The following table covers 11 crystals that contain lead. The band gaps given there were calculated in Elk with AM05. The calculations used crystal structures that had previously been relaxed with r2SCAN. The mean atomic mass follows from the formula alone and was not calculated.

```json
[
  {"crystal": "TiPbSO2 (P4/mmm)", "mean atomic mass (u)": 63.8, "band gap (eV)": 0.16},
  {"crystal": "TiSnPb2O6 (Fm-3m)", "mean atomic mass (u)": 67.7, "band gap (eV)": 2.62},
  {"crystal": "MoPbS4 (Cmmm)", "mean atomic mass (u)": 71.9, "band gap (eV)": 0.00},
  {"crystal": "PbS2 (I4/mcm)", "mean atomic mass (u)": 90.4, "band gap (eV)": 0.00},
  {"crystal": "CdPbSeS (Pmm2)", "mean atomic mass (u)": 107.7, "band gap (eV)": 0.93},
  {"crystal": "Nb6SnPb (Pm-3)", "mean atomic mass (u)": 110.4, "band gap (eV)": 0.00},
  {"crystal": "InSiPb (P6_3/mmc)", "mean atomic mass (u)": 116.7, "band gap (eV)": 0.00},
  {"crystal": "PbS (rock salt)", "mean atomic mass (u)": 119.6, "band gap (eV)": 0.41},
  {"crystal": "PbSe (rock salt)", "mean atomic mass (u)": 143.1, "band gap (eV)": 0.36},
  {"crystal": "PtSiPb (half-Heusler)", "mean atomic mass (u)": 143.5, "band gap (eV)": 0.00},
  {"crystal": "PbTe (rock salt)", "mean atomic mass (u)": 167.4, "band gap (eV)": 0.79}
]
```

In this table, the band gap and the mean atomic mass do not appear to be related in any clear way. For PbS 0.41 eV, PbSe 0.36 eV, PbTe 0.79 eV, in which one element is replaced by the next one down its group, the band gap follows no consistent direction.

The band gaps given here come from AM05, which usually yields values smaller than measured ones.